Table of formation energy, density, lattice parameter b and lattice parameter c for crystals of space group Pmc2_1 that contain germanium

We calculate the formation energy, density, lattice parameter b and lattice parameter c of 6 crystals of space group Pmc2_1 that contain germanium with LDA, using the unnamed plane-wave code, and collect the results in the table below.

| crystal | formation energy (eV/atom) | density (g/cm³) | b (Å) | c (Å) |
|---|---|---|---|---|
| Pt2SiGe | -0.6102 | 13.3 | 5.969 | 5.63 |
| NiRuGe2 | -0.3411 | 9.4 | 6.099 | 5.68 |
| NiPtGe2 | -0.4461 | 11.6 | 5.928 | 5.46 |
| CoNiGe2 | -0.3776 | 8.7 | 5.794 | 5.19 |
| NiIrGe2 | -0.3674 | 11.8 | 5.924 | 5.40 |
| NiPdGe2 | -0.4401 | 9.1 | 5.947 | 5.47 |

The lattice parameter c and the lattice parameter b put the crystals in the same order, with no exception.